Maximum gap near the Fermi level, defect formation energy and outward shift of the neighbours for a set of silicon vacancies in crystals that contain tin

The table lists the maximum gap near the Fermi level, defect formation energy and outward shift of the neighbours of 11 silicon vacancies in crystals that contain tin. All values were calculated with r2SCAN in VASP 6.6.1.

| crystal | crystal structure | defect | max. gap near the Fermi level (eV) | defect formation energy (eV) | mean outward shift of neighbours (Å) |
|---|---|---|---|---|---|
| Si4Ge5Sn | Imm2 | Si vacancy (site 3 of 4), cell of 29 atoms | 0.2 | 3.059 | -0.17 |
| Si5SnN8 | Pm | Si vacancy (site 2 of 5), cell of 27 atoms | 2.2 | 8.044 | -0.04 |
| Si5SnC6 | Cm | Si vacancy (site 1 of 5), cell of 35 atoms | 0.8 | 7.402 | -0.01 |
| SnSiO4 | P-42_1m | Si vacancy, cell of 23 atoms | 2.3 | 14.515 | 0.12 |
| Si2GeSnO8 | Cmm2 | Si vacancy (site 1 of 2), cell of 23 atoms | 3.1 | 14.550 | 0.13 |
| Si3SnO8 | Immm | Si vacancy (site 1 of 2), cell of 35 atoms | 3.9 | 14.476 | 0.16 |
| Si11Sn | Cm | Si vacancy (site 3 of 11), cell of 23 atoms | 0.5 | 2.780 | 0.21 |
| HfSi2Ge2SnN8 | P1 | Si vacancy (site 2 of 2), cell of 27 atoms | 0.7 | 9.129 | 0.28 |
| Si7SnC8 | Pm | Si vacancy (site 5 of 7), cell of 31 atoms | 1.2 | 6.656 | 0.32 |
| SiSnC2 | P-4m2 | Si vacancy, cell of 31 atoms | 0.5 | 7.267 | 0.42 |
| Si14GeSn | P-42m | Si vacancy (site 3 of 5), cell of 31 atoms | 0.8 | 2.987 | 0.85 |

The maximum gap near the Fermi level is largest for the Si vacancy in Si3SnO8, with 3.9 eV. It is smallest for the Si vacancy in Si4Ge5Sn, with 0.2 eV. Most crystals with a higher defect formation energy also have a larger maximum gap near the Fermi level. The rule is not strict. The Si vacancy in HfSi2Ge2SnN8 does not fit the pattern when set beside the Si vacancy in Si7SnC8. Its defect formation energy is higher (9.129 eV against 6.656 eV). Its maximum gap near the Fermi level is smaller (0.7 eV against 1.2 eV).

Each defect is neutral. Its energy is given for atoms exchanged with the pure elements.